### Comparing films with (11-20) faces by electron affinity, ionisation energy and band gap

The following table holds results for 7 films with (11-20) faces, namely their electron affinity, ionisation energy and band gap. These were computed with LDA in GPAW 26.7.0 with local orbitals. The crystal structures used here were relaxed beforehand with PBE.

```
crystal         crystal structure   film  electron affinity (eV)  ionisation energy (eV)  band gap (eV)
CdHgSeS(11-20)                R3m  8.6 Å                     5.0                     5.9            0.9
In2SbAs(11-20)               P3m1  6.8 Å                     4.4                     5.1            0.7
GaAlP2(11-20)                P3m1  9.7 Å                     4.1                     5.7            1.6
AlGa2P3(11-20)               P3m1  3.9 Å                     3.8                     5.8            2.0
GaInSb2(11-20)               P3m1  4.5 Å                     3.8                     5.1            1.3
PbSnS2(11-20)                R-3m  4.2 Å                     3.5                     4.8            1.4
MgTe(11-20)              wurtzite  4.6 Å                     3.2                     6.2            3.0
```

Across most of the table, the crystals with a larger band gap are the ones with a smaller electron affinity. GaInSb2(11-20) and GaAlP2(11-20) are one counterexample. The band gap of GaAlP2(11-20) (1.6 eV) is larger than that of GaInSb2(11-20) (1.3 eV), but the electron affinity of GaAlP2(11-20) (4.1 eV) is larger than that of GaInSb2(11-20) (3.8 eV). The two ends of the band gap column are MgTe(11-20), whose value of 3.0 eV is the largest, and In2SbAs(11-20), whose value of 0.7 eV is the smallest.